Each row of the table is one of 16 films with (10-10) faces. The columns give the mean nearest-neighbour distance and band gap. These are results of LDA calculations in CP2K 2026.2.

| crystal | crystal structure | film | mean nearest-neighbour distance (Å) | band gap (eV) |
|---|---|---|---|---|
| La(10-10) | – | 10 Å, La at the surface | 3.474 | 0.0 |
| MgTe(10-10) | NiAs type | 14.5 Å | 2.927 | 1.0 |
| Na3Bi(10-10) | P6_3/mmc | 4.7 Å | 2.853 | 0.2 |
| CdS(10-10) | NiAs type | 13.2 Å | 2.668 | 0.5 |
| Cd3TeSe2(10-10) | – | 11 Å, Te at the surface | 2.626 | 0.7 |
| Zn(10-10) | – | 12 Å, Zn at the surface | 2.611 | 0.0 |
| Zn3Ag2(10-10) | – | 12 Å, Ag at the surface | 2.607 | 0.0 |
| CdNiSnPb(10-10) | – | 7 Å, Pb at the surface | 2.594 | 0.0 |
| CdNiSn2(10-10) | – | 7 Å, Sn at the surface | 2.567 | 0.0 |
| Cd3Se2S(10-10) | – | 11 Å, S at the surface | 2.525 | 1.2 |
| NiSb(10-10) | NiAs type | 6.8 Å | 2.482 | 0.0 |
| GaCdNiSn(10-10) | – | 7 Å, Ga at the surface | 2.479 | 0.0 |
| Cs2ZrF6(10-10) | P-3m1 | 10.7 Å | 2.202 | 6.8 |
| InN(10-10) | wurtzite | 6.1 Å | 2.058 | 0.6 |
| VMoN2(10-10) | P-3m1 | 4.8 Å | 1.998 | 0.0 |
| Si5SnC6(10-10) | P31m | 9.5 Å | 1.832 | 1.7 |

The largest mean nearest-neighbour distance in the table belongs to La(10-10), at 3.474 Å. The smallest belongs to Si5SnC6(10-10), at 1.832 Å. There is no clear link between the band gap and the mean nearest-neighbour distance in this set.